For 9 elemental crystals, the volume per atom and density were calculated with EAM using LAMMPS, and the results are collected below.

```
crystal  structure  volume per atom (Å³)  density (g/cm³)
Mg            R-3m                22.749             1.77
Mg            C2/m                22.748             1.77
Nb          P6/mmm                18.540             8.32
Nb           Fd-3m                19.346             7.97
Cu        P6_3/mmc                11.900             8.87
Ru            R-3m                14.053            11.94
Na             bcc                39.493             0.97
W              fcc                17.512            17.43
Ta             hcp                18.393            16.34
```

As a rule, the volume per atom goes down as the density goes up, though not in every case. It does not hold for W and Cu. Here the crystal with the higher density, W (17.43 g/cm³ against 8.87 g/cm³), is also the one whose volume per atom is larger (17.512 Å³ against 11.900 Å³).

Although each atom in W takes up more room than in Cu, W still has the higher density. Its mean atomic mass is 184 u, compared with 64 u for Cu, and because density is mass per atom divided by volume per atom, that difference in mass decides the matter. The volume per atom ranges from 11.900 Å³ for Cu up to 39.493 Å³ for Na.